Using VASP at the PBE level, the maximum shift of a host atom and gap between filled and empty levels were computed for 14 point defects in crystals that contain cadmium, and the table below reports them.

```
crystal	crystal structure	defect	max. shift of a host atom (Å)	gap between filled and empty levels (eV)
Ta2Cd2O7	Fd-3m	O vacancy (4-fold site), cell of 43 atoms	0.0	0.933
HgCdSe2	P3m1	Cd-on-Hg antisite, cell of 36 atoms	0.0	0.000
Mg3Zn2CdO6	Cm	Mg-on-Zn antisite (site 2 of 2), cell of 36 atoms	0.0	1.500
CdHg2Te3	C2	Hg-on-Cd antisite, −1.2% biaxial strain in the (001) plane, cell of 24 atoms	0.1	0.588
Cd6Se5S	P3m1	S-on-Se antisite (site 4 of 5), cell of 36 atoms	0.1	0.573
Mg2ZnCdTe4	P3m1	Li interstitial, cell of 33 atoms	0.1	0.000
CdF2	fluorite	F vacancy, cell of 23 atoms	0.2	0.000
BaCd2P2	P-3m1	P vacancy, cell of 29 atoms	0.3	0.000
MgCdPCl	I2_12_12_1	Cl interstitial, cell of 33 atoms	0.3	0.277
Zn2CdS3	P3m1	S vacancy (next to 3 Cd and 1 Zn), cell of 23 atoms	0.5	1.559
CdSnO3	C2/m	Cd vacancy, cell of 29 atoms	0.6	0.000
Cd6Te2SeS3	P3m1	S vacancy (site 3 of 3), cell of 35 atoms	0.8	0.270
Mg3CdS4	Pm-3m	S interstitial, cell of 33 atoms	1.0	0.544
Mg2Cd3Te5	R3m	Mg interstitial, cell of 31 atoms	2.1	0.398
```

The gap between filled and empty levels gives little indication of the maximum shift of a host atom here, since the two do not follow each other in any clear way.